### Calculated maximum atomic spin moment and Fermi velocity of crystals that contain copper

For each of 9 crystals that contain copper, the maximum atomic spin moment and Fermi velocity were calculated with r2SCAN using GPAW and are given in the table below.

| crystal | structure | max. spin moment of an atom (μB) | mean Fermi velocity (×10⁵ m/s) |
|---|---|---|---|
| CuF | I4/mmm | 0.074 | 2.0 |
| CuRu2Sn | Heusler | 0.665 | 4.0 |
| CeCuBi | half-Heusler | 0.812 | 1.0 |
| AlCoCu | half-Heusler | 1.589 | 2.6 |
| Cu2Ru | antifluorite | 1.632 | 2.7 |
| AlCoNiCu | F-43m | 1.643 | 4.5 |
| InCoNiCu | F-43m | 1.767 | 5.5 |
| FeCu2 | fluorite | 2.956 | 4.2 |
| MnAlCu2 | Heusler | 3.733 | 8.5 |

Crystals with a larger maximum atomic spin moment mostly have a higher Fermi velocity as well. Compare AlCoCu and CuRu2Sn. The maximum atomic spin moment is 1.589 μB for AlCoCu and 0.665 μB for CuRu2Sn, and the Fermi velocity is 2.6 ×10⁵ m/s for AlCoCu and 4.0 ×10⁵ m/s for CuRu2Sn. The crystal with the larger maximum atomic spin moment thus has the lower Fermi velocity, against the tendency.